All values in the following table come from mBJ calculations in VASP 6.6.1 and give the extinction coefficient at 193 nm, refractive index at 193 nm and refractive index at 589 nm of 8 crystals of two elements. These calculations start from structures that had already been relaxed with HSE06.

| crystal | extinction coefficient at 193 nm | refractive index at 193 nm | refractive index at 589 nm |
|---|---|---|---|
| Ta2O5 (C2/m) | 0.5 | 2.03 | 1.783 |
| BAs (zinc blende) | 3.8 | 2.52 | 3.107 |
| FeSi (P2_13) | 2.3 | 2.80 | 4.695 |
| MgSe (zinc blende) | 1.9 | 2.91 | 2.068 |
| BeS (P4_2/mnm) | 0.2 | 3.32 | 2.178 |
| SiC (zinc blende) | 0.6 | 3.81 | 2.513 |
| SiC (P3m1) | 0.7 | 3.81 | 2.519 |
| BP (zinc blende) | 2.7 | 5.33 | 2.911 |

Looking at the refractive index at 589 nm, the values span from 1.783 for Ta2O5 to 4.695 for FeSi. There is a general tendency for the refractive index at 589 nm to be higher in crystals whose extinction coefficient at 193 nm is higher, with some exceptions. The tendency does not hold for MgSe and SiC (zinc blende). Although the extinction coefficient at 193 nm of MgSe is higher (1.9 against 0.6), its refractive index at 589 nm is lower than that of SiC (zinc blende) (2.068 against 2.513).